Below are the net spin moments per atom of 13 crystals of space group C2/m. They were calculated with LDA. The program was VASP. The structures used here were not relaxed with the same method. Their relaxation had been done with PBEsol. The mean atomic mass is fixed by the composition. It was not calculated.

| crystal | net moment per atom (μB) | mean atomic mass (u) |
|---|---|---|
| MnCrB8 | 0.040 | 19.3 |
| CrNiB8 | 0.000 | 19.7 |
| V2FeO6 | 0.445 | 28.2 |
| V2NiO6 | 0.225 | 28.5 |
| Mn5O8 | 0.077 | 31.0 |
| Mn5S8 | 0.117 | 40.9 |
| Cr2NiS4 | 0.596 | 41.6 |
| TiVSn2S8 | 0.093 | 49.4 |
| MnFe2Co | 0.000 | 56.4 |
| HfVSn2S8 | 0.078 | 60.3 |
| Mn5Se8 | 0.161 | 69.7 |
| Mn2CoIr | 0.002 | 90.3 |
| Mn2PtIr | 0.624 | 124.3 |

Knowing the net spin moment per atom of a crystal here says little about its mean atomic mass. Take Mn5O8 0.077 μB, Mn5S8 0.117 μB, Mn5Se8 0.161 μB. These crystals differ in one element only, which moves down its group. The net spin moment per atom rises every time.